Table of density of states near the Fermi level and formation energy for crystals of space group P4/mmm that contain ruthenium

The table below lists the density of states near the Fermi level and formation energy of 10 crystals of space group P4/mmm that contain ruthenium, as calculated with r2SCAN in VASP.

| crystal | DOS within 0.2 eV of the Fermi level (states/eV per atom) | formation energy (eV/atom) |
|---|---|---|
| Ca2ZrRuO6 | 0.20 | −2.693 |
| TiRu5W4 | 0.80 | −0.041 |
| TaVRu2 | 0.86 | −0.334 |
| Sr2ZrRuO6 | 0.20 | −2.817 |
| Ti4AlRu5 | 0.25 | −0.860 |
| Ba2ZrRuO6 | 0.21 | −2.847 |
| Ta5RuW4 | 0.49 | −0.191 |
| PdRu | 1.43 | 0.289 |
| Sc3AuRu2 | 0.37 | −0.765 |
| LiLaRu2O6 | 0.63 | −1.853 |

- In general, a higher density of states near the Fermi level goes together with a higher formation energy.
- An exception is LiLaRu2O6. Its density of states near the Fermi level of 0.63 states/eV per atom exceeds the 0.37 states/eV per atom of Sc3AuRu2, but its formation energy, −1.853 eV/atom, is lower than that of Sc3AuRu2, −0.765 eV/atom.
- The 3 crystals that contain zirconium have a mean density of states near the Fermi level of 0.20 states/eV per atom, while the others have one of 0.69 states/eV per atom.

These calculations do not determine whether every crystal listed can be made. Several exist only on paper.